**Table of lattice parameter a, formation energy and lattice thermal conductivity at 300 K for crystals of space group I-42m**

For 8 crystals of space group I-42m, the lattice parameter a, formation energy and lattice thermal conductivity at 300 K given here come from PET-OMAD-S calculations run in UPET.

| crystal | a (Å) | formation energy (eV/atom) | lattice thermal conductivity at 300 K (W/(m K)) |
|---|---|---|---|
| B4Sb3As | 5.11 | 0.290 | 108 |
| Al4As3P | 5.62 | -0.464 | 41 |
| Zn2GaCuS4 | 5.32 | -0.720 | 18 |
| Cu3SbS4 | 5.34 | -0.264 | 6 |
| Zn2AlAgSe4 | 5.76 | -0.615 | 4 |
| Cu3SbSe4 | 5.63 | -0.157 | 4 |
| GaCd2AgSe4 | 6.01 | -0.484 | 3 |
| AlAgHg2Se4 | 6.02 | -0.383 | 1 |

The lattice thermal conductivity at 300 K of B4Sb3As, 108 W/(m K), is the highest lattice thermal conductivity at 300 K listed, while that of AlAgHg2Se4, 1 W/(m K), is the lowest lattice thermal conductivity at 300 K. In general, the lattice thermal conductivity at 300 K is lower where the lattice parameter a is larger. The tendency does not hold for Al4As3P and Zn2GaCuS4. With a larger lattice parameter a (5.62 Å against 5.32 Å), Al4As3P still has a higher lattice thermal conductivity at 300 K (41 W/(m K) against 18 W/(m K)).